### Computed values of density and mean nearest-neighbour distance for crystals of three elements

In the following table I have gathered the density and mean nearest-neighbour distance of 20 crystals of three elements, which were obtained from MACE-MPA-0 calculations carried out in MACE. The mean atomic mass is included for comparison, and it is obtained from the chemical formula rather than from the calculations.

| crystal | structure | density (g/cm³) | mean atomic mass (u) | mean nearest-neighbour distance (Å) |
|---|---|---|---|---|
| NiPt5Si3 | Amm2 | 14.32 | 124.3 | 2.398 |
| CsNiI3 | P6_3/mmc | 4.75 | 114.5 | 3.035 |
| K3MoI6 | Fm-3m | 3.50 | 97.5 | 3.168 |
| LaNbSe4 | I4_1/a | 5.25 | 91.3 | 2.550 |
| Ta3NbN5 | Cm | 11.45 | 78.4 | 2.117 |
| Cd4SeS3 | Pmm2 | 4.76 | 78.1 | 2.591 |
| MoSiGe | Cm | 7.50 | 65.6 | 2.615 |
| Ti2InN | P6_3/mmc | 6.38 | 56.1 | 2.326 |
| W2SeO9 | P4/mmm | 5.85 | 49.2 | 1.904 |
| InRuF4 | P-43m | 4.06 | 48.6 | 2.113 |
| Ti8Si5Ge3 | Pm | 5.07 | 46.3 | 2.593 |
| InAlN2 | Pmmn | 6.54 | 42.5 | 2.102 |
| BSbN2 | R3m | 6.18 | 40.1 | 1.736 |
| ZrTi3N4 | C2/m | 5.87 | 36.4 | 2.113 |
| AlGa3O6 | Cm | 5.23 | 33.2 | 1.874 |
| ZrSiO4 | P-4m2 | 4.77 | 30.6 | 1.886 |
| AlNi2O4 | spinel | 5.02 | 29.8 | 1.873 |
| Ca2CrO4 | I4/mmm | 3.81 | 28.0 | 2.024 |
| GaAl3N4 | Amm2 | 3.77 | 25.8 | 1.893 |
| LiTiO2 | I4_1/amd | 3.97 | 21.7 | 2.065 |

- In most cases, the crystals with a larger mean nearest-neighbour distance are also the ones whose mean atomic mass is higher, so the two properties tend to rise together.
- One exception can be seen when comparing LiTiO2 with BSbN2. Although LiTiO2 has the larger mean nearest-neighbour distance (2.065 Å against 1.736 Å), its mean atomic mass of 21.7 u is lower than that of BSbN2, which is 40.1 u.
- The two ends of the range of mean nearest-neighbour distance are K3MoI6, with the largest mean nearest-neighbour distance of 3.168 Å, and BSbN2, with the smallest mean nearest-neighbour distance of 1.736 Å.